### Minimum direct gap and ionisation energy of films with (010) faces

Each of the 8 films with (010) faces in this table has its minimum direct gap and ionisation energy from an HSE06@PBE calculation run in GPAW. Before these calculations, the crystal structures were relaxed with PBE.

```
crystal          crystal structure                     film  minimum direct gap (eV)  ionisation energy (eV)
CsRbAu2Se2(010)                  –  11 Å, Rb at the surface                     2.43                    4.67
GaInAsP(010)                Pmc2_1                   21.5 Å                     1.16                    5.18
MgSiSb2(010)                Pna2_1                   13.5 Å                     1.53                    5.20
Al4SbAsP2(010)                  Cm                   10.1 Å                     1.54                    5.60
K2Au2GeSe4(010)               Fddd                   14.0 Å                     2.22                    5.78
ZnCdHg2S4(010)                  Cm                    4.1 Å                     2.59                    6.50
Na3Ag2F5(010)                 Immm                    4.9 Å                     3.66                    6.77
TeO2(010)               P2_12_12_1                    5.1 Å                     4.55                    6.90
```

Of all the crystals listed, TeO2(010) has the highest ionisation energy (6.90 eV) and CsRbAu2Se2(010) the lowest ionisation energy (4.67 eV). Crystals with a higher ionisation energy tend to have a larger minimum direct gap as well. One pair that goes against it is MgSiSb2(010) and CsRbAu2Se2(010). Although MgSiSb2(010) has the higher ionisation energy, 5.20 eV compared with 4.67 eV, its minimum direct gap of 1.53 eV is smaller than the 2.43 eV of CsRbAu2Se2(010).